## Density, minimum direct gap and mean nearest-neighbour distance of crystals that contain hafnium

The following table contains calculated values of the density, minimum direct gap and mean nearest-neighbour distance for 9 crystals that contain hafnium. The calculations were carried out in CP2K with optB88-vdW.

| crystal | density (g/cm³) | minimum direct gap (eV) | mean nearest-neighbour distance (Å) |
|---|---|---|---|
| Hf3Se2S4 (P-3m1) | 6.499 | 0.997 | 2.60 |
| ZrHf2S6 (P-3m1) | 5.358 | 1.512 | 2.55 |
| HfSn3O6 (P4/mmm) | 7.438 | 1.919 | 2.23 |
| Cs2HfI6 (Fm-3m) | 5.010 | 2.113 | 3.15 |
| HfSnO4 (R-3m) | 8.952 | 2.616 | 2.19 |
| HfSnO4 (I4_1/a) | 8.636 | 3.128 | 2.03 |
| ZrHf3O8 (Cmmm) | 9.686 | 3.528 | 2.18 |
| Ba2HfO4 (I4/mmm) | 7.227 | 3.744 | 2.27 |
| HfSiO4 (I4_1/amd) | 6.951 | 5.723 | 1.71 |

HfSiO4 is found to have the largest minimum direct gap in the table (5.723 eV), while Hf3Se2S4 has the smallest (0.997 eV). A larger minimum direct gap tends to go with a smaller mean nearest-neighbour distance in this table.

Cs2HfI6 and ZrHf2S6 run against this tendency. Although Cs2HfI6 has the larger minimum direct gap (2.113 eV, compared with 1.512 eV for ZrHf2S6), its mean nearest-neighbour distance of 3.15 Å is larger than the 2.55 Å of ZrHf2S6. The 6 crystals that contain oxygen have a mean minimum direct gap of 3.443 eV, the others one of 1.541 eV.